Here 19 crystals of two elements are compared by their transverse speed of sound, density, entropy at 298 K and Grüneisen parameter, each value calculated with PET-OMAD-S as implemented in UPET.

| crystal | transverse speed of sound (km/s) | density (g/cm³) | entropy at 298 K (J/(K·mol of atoms)) | Grüneisen parameter at 300 K |
|---|---|---|---|---|
| SrLi (CsCl type) | 1.882 | 2.153 | 42 | 0.970 |
| Si5Ge (P3m1) | 4.106 | 2.889 | 22 | 0.327 |
| Mg5Cd (P-62m) | 2.551 | 3.005 | 34 | 1.686 |
| Ba3Sr (Fm-3m) | 1.199 | 3.689 | 63 | 0.316 |
| TiS (NiAs type) | 4.768 | 4.656 | 22 | 1.859 |
| ZrAl (P4/mmm) | 3.184 | 5.227 | 29 | 1.413 |
| YGe (Cmcm) | 2.960 | 6.087 | 35 | 1.484 |
| SrPd (Cmcm) | 1.797 | 6.152 | 46 | 1.196 |
| RuSe2 (Pnnm) | 3.110 | 7.999 | 29 | 1.586 |
| NiH (rock salt) | 3.616 | 8.022 | 15 | 1.363 |
| Ni4Mo (I4/m) | 3.086 | 9.768 | 28 | 1.910 |
| Ni3Sn (Cu3Au type) | 2.914 | 9.850 | 31 | 1.894 |
| TiRh3 (Cu3Au type) | 3.479 | 10.817 | 30 | 2.083 |
| TaMo3 (P4/mmm) | 2.614 | 12.294 | 30 | 1.584 |
| PdRh (P4/mmm) | 2.874 | 12.427 | 33 | 2.792 |
| LuRu (CsCl type) | 2.024 | 12.907 | 40 | 1.752 |
| CdPt (WC type) | 1.760 | 15.206 | 43 | 2.375 |
| VIr3 (Cu3Au type) | 3.341 | 19.088 | 33 | 2.430 |
| Pt3Rh (Cu3Au type) | 2.086 | 19.555 | 37 | 2.453 |

Reading down the column, Pt3Rh has the highest density, 19.555 g/cm³, and SrLi the lowest, 2.153 g/cm³. If the rows are compared pairwise, the one with the higher density usually also has the larger Grüneisen parameter.

SrPd runs against this trend. Its density is higher than that of Mg5Cd (6.152 g/cm³ against 3.005 g/cm³), yet its Grüneisen parameter is smaller (1.196 against 1.686). We find a further exception in NiH and TiS. Although NiH has the higher density of the two, 8.022 g/cm³ compared with 4.656 g/cm³, its Grüneisen parameter (1.363) is smaller than that of TiS (1.859). Averaged over the 3 crystals that contain rhodium, the density comes to 14.266 g/cm³, compared with 8.062 g/cm³ for the rest.